For 10 crystals of four elements we have calculated the mean nearest-neighbour distance and formation energy with PET-OMAD-S+D3(BJ), using UPET 0.3.1, and the results are collected in the following table. Unlike the other columns, the mean atomic mass is not calculated but follows from the formula alone.

```json
[
  {"crystal": "Al4GaInN6", "structure": "Cm", "mean atomic mass (u)": 31.38, "mean nearest-neighbour distance (Å)": 1.90, "formation energy (eV/atom)": -1.1220},
  {"crystal": "GaCuTeS", "structure": "R3m", "mean atomic mass (u)": 73.23, "mean nearest-neighbour distance (Å)": 2.32, "formation energy (eV/atom)": -0.3333},
  {"crystal": "AlGa7As5P3", "structure": "Cm", "mean atomic mass (u)": 61.41, "mean nearest-neighbour distance (Å)": 2.37, "formation energy (eV/atom)": -0.3138},
  {"crystal": "Al3InAs2P2", "structure": "P1", "mean atomic mass (u)": 50.94, "mean nearest-neighbour distance (Å)": 2.39, "formation energy (eV/atom)": -0.3508},
  {"crystal": "Al6SbAs3P2", "structure": "P31m", "mean atomic mass (u)": 47.53, "mean nearest-neighbour distance (Å)": 2.40, "formation energy (eV/atom)": -0.3445},
  {"crystal": "Cu2HgSnSe4", "structure": "I-42m", "mean atomic mass (u)": 95.28, "mean nearest-neighbour distance (Å)": 2.42, "formation energy (eV/atom)": -0.1883},
  {"crystal": "Zn4CdTe2Se3", "structure": "R3m", "mean atomic mass (u)": 86.60, "mean nearest-neighbour distance (Å)": 2.48, "formation energy (eV/atom)": -0.4276},
  {"crystal": "Ca3Ag3AsP2", "structure": "P-62m", "mean atomic mass (u)": 64.52, "mean nearest-neighbour distance (Å)": 2.70, "formation energy (eV/atom)": -0.8620},
  {"crystal": "BiSbTeSe2", "structure": "R3m", "mean atomic mass (u)": 123.26, "mean nearest-neighbour distance (Å)": 2.87, "formation energy (eV/atom)": -0.2379},
  {"crystal": "BiSbTe2Se", "structure": "P2_1/m", "mean atomic mass (u)": 132.98, "mean nearest-neighbour distance (Å)": 2.95, "formation energy (eV/atom)": -0.2396}
]
```

The largest mean nearest-neighbour distance in the table belongs to BiSbTe2Se (2.95 Å), the smallest to Al4GaInN6 (1.90 Å). Crystals with a higher mean atomic mass tend to have a larger mean nearest-neighbour distance as well, though the rule is not without exceptions. Compare GaCuTeS with Al6SbAs3P2. The mean atomic mass is 73.23 u for GaCuTeS and 47.53 u for Al6SbAs3P2, so that of GaCuTeS is higher. Even so, the mean nearest-neighbour distance of GaCuTeS, 2.32 Å, is smaller than that of Al6SbAs3P2, 2.40 Å. Cu2HgSnSe4 and Ca3Ag3AsP2 also do not follow the tendency. With 95.28 u, the mean atomic mass of Cu2HgSnSe4 is higher than the 64.52 u of Ca3Ag3AsP2, while the mean nearest-neighbour distance of Cu2HgSnSe4, 2.42 Å, is smaller than that of Ca3Ag3AsP2, 2.70 Å.